For 10 crystals that contain tin, the table gives the formation energy, density and mean nearest-neighbour distance. These are calculated values, obtained with PET-MAD-S 1.6 in UPET. We include the mean atomic mass for reference. It comes from the chemical formula, not from the calculations.

| crystal | structure | formation energy (eV/atom) | density (g/cm³) | mean atomic mass (u) | mean nearest-neighbour distance (Å) |
|---|---|---|---|---|---|
| AuPdSnSb | P3m1 | −0.27 | 10.31 | 136.0 | 2.7609 |
| SnPb4SeS4 | Imm2 | −0.64 | 7.12 | 115.5 | 2.9653 |
| Pd12Sn3Sb | Fmm2 | −0.47 | 11.29 | 109.7 | 2.7699 |
| GeSn14C | F-43m | 0.22 | 5.74 | 109.2 | 2.6035 |
| SiSnPb2As4 | I-4 | 0.03 | 6.38 | 107.6 | 2.5511 |
| GeSn3 | P-4m2 | 0.03 | 5.51 | 107.2 | 2.7295 |
| Li2In3Sn2Pb | Pmmm | −0.15 | 6.87 | 100.4 | 3.1726 |
| Ge2Sn5C | Pm | 0.39 | 5.82 | 93.9 | 2.3806 |
| CdSnSeS | P4/mmm | −0.53 | 5.99 | 85.5 | 2.8567 |
| Ge2SnN4 | Pm | 0.02 | 5.56 | 45.7 | 1.8760 |

Of all the crystals in the table, Ge2Sn5C has the highest formation energy, 0.39 eV/atom, and SnPb4SeS4 the lowest, −0.64 eV/atom. As a rule of thumb, a larger mean nearest-neighbour distance goes with a lower formation energy in this table, with some exceptions. GeSn14C and Ge2SnN4 go against this. Although GeSn14C has the larger mean nearest-neighbour distance of the two (2.6035 Å and 1.8760 Å), its formation energy of 0.22 eV/atom is higher than the 0.02 eV/atom of Ge2SnN4.